Below are 7 crystals with the rutile structure. For each one, the table shows the mean nearest-neighbour distance, band gap, density and lattice parameter c that come out of our AM05 calculations in SIESTA.

| crystal | mean nearest-neighbour distance (Å) | band gap (eV) | density (g/cm³) | c (Å) |
|---|---|---|---|---|
| MnF2 | 2.11 | 1.37 | 3.90 | 3.32 |
| WO2 | 1.97 | 0.00 | 10.87 | 2.68 |
| FeCl2 | 2.41 | 0.00 | 3.52 | 3.52 |
| MgF2 | 2.02 | 6.67 | 3.03 | 3.12 |
| HfO2 | 2.08 | 3.83 | 9.40 | 3.21 |
| FeBr2 | 2.55 | 0.00 | 4.97 | 3.73 |
| FeF2 | 2.03 | 0.00 | 4.35 | 2.90 |

Lattice parameter c and mean nearest-neighbour distance tend to move together here: a larger lattice parameter c usually comes with a larger mean nearest-neighbour distance. MgF2 breaks this: its lattice parameter c is 3.12 Å against 2.90 Å for FeF2, so it has the larger lattice parameter c, yet its mean nearest-neighbour distance of 2.02 Å is smaller than the 2.03 Å of FeF2. If we scan the lattice parameter c column, FeBr2 comes out on top and WO2 ends up at the bottom. The band gaps we calculate with AM05 are usually smaller than the measured ones.